I ran PBE calculations in GPAW 26.7.0 for 9 crystals of space group C2, and the table gives their effective electron mass, volume per atom and density. The mean atomic mass in the table is not a result of the calculations. It follows from the formula of each crystal. These results say nothing about whether every crystal here can be made. Some are known only from calculations.

```
crystal      electron mass (mₑ)  volume per atom (Å³)  density (g/cm³)  mean atomic mass (u)
Zr3Si3N8                   0.72                 12.07              4.6                    34
TiGe2O6                    1.63                 16.07              3.3                    32
Mg2Ge2AsP3                 0.14                 23.30              3.2                    45
Cs3RbGa4S8                 0.33                 32.49              3.3                    64
YSc2AlIn2N6                0.50                 12.05              6.0                    43
SrZrAl6O12                 1.83                 12.55              3.5                    27
ZnCdHg4Te6                 0.35                 32.47              7.4                   145
NaLiC2                     0.92                 15.74              1.4                    13
Si2GeCO8                   0.64                 12.37              3.0                    22
```

- Crystals with a higher mean atomic mass mostly have a smaller effective electron mass.
- An exception to this is TiGe2O6. Its mean atomic mass (32 u) is higher than that of Si2GeCO8 (22 u), yet its effective electron mass (1.63 mₑ) is larger than the 0.64 mₑ of Si2GeCO8.
- I found a further exception in SrZrAl6O12 and NaLiC2. The mean atomic mass of SrZrAl6O12 is higher (27 u versus 13 u for NaLiC2), but its effective electron mass is larger than that of NaLiC2 (1.83 mₑ versus 0.92 mₑ).
- The largest effective electron mass in the table belongs to SrZrAl6O12 (1.83 mₑ), the smallest to Mg2Ge2AsP3 (0.14 mₑ).
- I split the table into the 3 crystals that contain oxygen and the others. The mean effective electron mass is 1.37 mₑ in the first group and 0.49 mₑ in the second.